The table below holds the surface energy and mean nearest-neighbour distance of 10 films with (100) faces that contain oxygen. All values were calculated with SevenNet-l3i5 in SevenNet 0.13.0.

```
crystal	crystal structure	film	surface energy (J/m²)	mean nearest-neighbour distance (Å)
Mg5ZnO6(100)	C2/m	12.8 Å	0.9	2.12
TiIrO4(100)	I-4m2	3.9 Å	0.5	1.87
TiVO4(100)	P-42_1m	4.6 Å	0.7	1.81
HfO2(100)	P4_2/nmc	10.8 Å	1.0	2.04
TiNbO4(100)	Cmmm	13.2 Å	0.6	1.93
AlGaO3(100)	C2/m	11.5 Å	0.6	1.86
ZrO2(100)	P4_2/nmc	16.3 Å	1.0	2.08
GeSnO4(100)	P-42_1m	6.9 Å	0.9	1.91
TaNbO5(100)	Pmn2_1	7.7 Å	0.6	1.87
NbVO5(100)	Pmn2_1	7.4 Å	0.4	1.76
```

The 3 crystals that contain niobium have a mean surface energy of 0.5 J/m², the others one of 0.8 J/m². As a tendency, crystals whose mean nearest-neighbour distance is larger also have a higher surface energy.

A counterexample is TiIrO4(100), whose mean nearest-neighbour distance of 1.87 Å is larger than the 1.81 Å of TiVO4(100), while its surface energy, 0.5 J/m², is lower than the 0.7 J/m² found for TiVO4(100). The comparison of Mg5ZnO6(100) with HfO2(100) runs counter to the tendency as well: a larger mean nearest-neighbour distance, 2.12 Å as opposed to 2.04 Å, goes with a surface energy that is lower, 0.9 J/m² as opposed to 1.0 J/m².